The table below lists the maximum atomic spin moment and maximum gap near the Fermi level of 6 point defects in crystals that contain titanium, as calculated with TPSS in VASP. All structures were first relaxed with PBEsol, and the calculations were then performed on them.

| crystal | crystal structure | defect | max. spin moment of an atom (μB) | max. gap near the Fermi level (eV) |
|---|---|---|---|---|
| SrTiO3 | cubic perovskite | 25% V | 0.70 | 1.351 |
| TiMnO3 | R3c | Cr-doped, cell of 40 atoms | 4.18 | 0.672 |
| Hf3TiO8 | I-42m | H interstitial, cell of 25 atoms | 0.59 | 3.361 |
| MgTiO3 | C2/m | P-doped, cell of 30 atoms | 0.38 | 1.554 |
| TiSiC2 | P3m1 | V-doped, cell of 36 atoms | 0.12 | 0.722 |
| MgTiB2O6 | R-3 | Ti-on-Mg antisite, cell of 40 atoms | 0.79 | 2.713 |

In this table, the maximum gap near the Fermi level and the maximum atomic spin moment show no clear relation. The maximum gap near the Fermi level ranges from 0.672 eV for Cr-doped TiMnO3 to 3.361 eV for the H interstitial in Hf3TiO8.